What follows are the calculated density of states near the Fermi level and substitution energy of 13 point defects in crystals that contain tungsten. The method was r2SCAN, and the program was GPAW.

```
crystal	crystal structure	defect	DOS within 0.4 eV of the Fermi level (states/eV per atom)	substitution energy (eV)
Ta2W	P4/mmm	V-doped, cell of 24 atoms	0.91	0.2
TaNb2Ru2W	P4mm	Bi-doped, cell of 24 atoms	0.81	2.8
W2C	P-31m	Cl-doped, cell of 27 atoms	0.52	5.8
Ti3WSi4	Pmm2	Mn-doped, cell of 32 atoms	0.51	1.0
NbWC	P4/nmm	Ta-doped, cell of 24 atoms	0.48	0.0
TaWMo	I4mm	Zr-doped, cell of 27 atoms	0.44	0.6
WN	WC type	Ru-doped, cell of 36 atoms	0.44	-0.2
WMo3N4	P-3m1	Nb-doped, cell of 32 atoms	0.39	-2.1
NbAl10W	P312	Hg-doped, cell of 48 atoms	0.37	2.0
TaWSi2C4	P3m1	P-doped, cell of 32 atoms	0.29	-0.3
WMo2C3	P-6m2	Cr-doped, cell of 24 atoms	0.21	1.0
W2MoC3	P-6m2	P-doped, cell of 24 atoms	0.16	1.1
WSi2	I4/mmm	Li-doped, cell of 27 atoms	0.15	2.5
```

For this set of crystals, the density of states near the Fermi level does not track the substitution energy. Crystals that contain tantalum number 4 here. They have a mean density of states near the Fermi level of 0.61 states/eV per atom, while the others have one of 0.36 states/eV per atom. The defects carry no charge. Their energies refer to atoms exchanged with the pure elements.